## Mean nearest-neighbour distance, work function, surface energy and band gap for a set of films with (11-20) faces that contain arsenic

What follows is a table of 7 films with (11-20) faces that contain arsenic with their mean nearest-neighbour distance, work function, surface energy and band gap, each value calculated with PBEsol in Quantum ESPRESSO.

| crystal | crystal structure | film | mean nearest-neighbour distance (Å) | work function (eV) | surface energy (J/m²) | band gap (eV) |
|---|---|---|---|---|---|---|
| CdSiAs2(11-20) | R3m | 6.1 Å | 2.411 | 5.1 | 0.4 | 0.00 |
| In2AsP(11-20) | R-3m | 7.8 Å | 2.641 | 4.8 | 0.7 | 0.00 |
| NiAs(11-20) | NiAs type | 3.6 Å | 2.307 | 4.6 | 0.8 | 0.00 |
| TiAs(11-20) | NiAs type | 3.6 Å | 2.480 | 4.8 | 1.1 | 0.00 |
| CoNiSbAs(11-20) | P3m1 | 5.6 Å | 2.338 | 4.7 | 1.3 | 0.00 |
| B5Sb2AsP2(11-20) | R3m | 5.2 Å | 1.990 | 5.3 | 1.4 | 0.00 |
| V2AsC(11-20) | P6_3/mmc | 6.1 Å | 2.101 | 4.5 | 2.6 | 0.00 |

No crystal in the table has a surface energy above that of V2AsC(11-20), which is 2.6 J/m², or below that of CdSiAs2(11-20), which is 0.4 J/m². The surface energy and the mean nearest-neighbour distance broadly run against each other here, so that a higher surface energy usually comes with a smaller mean nearest-neighbour distance. In2AsP(11-20) and CdSiAs2(11-20) go against the trend. With a surface energy of 0.7 J/m², In2AsP(11-20) lies above CdSiAs2(11-20) at 0.4 J/m², while its mean nearest-neighbour distance is larger, at 2.641 Å against 2.411 Å.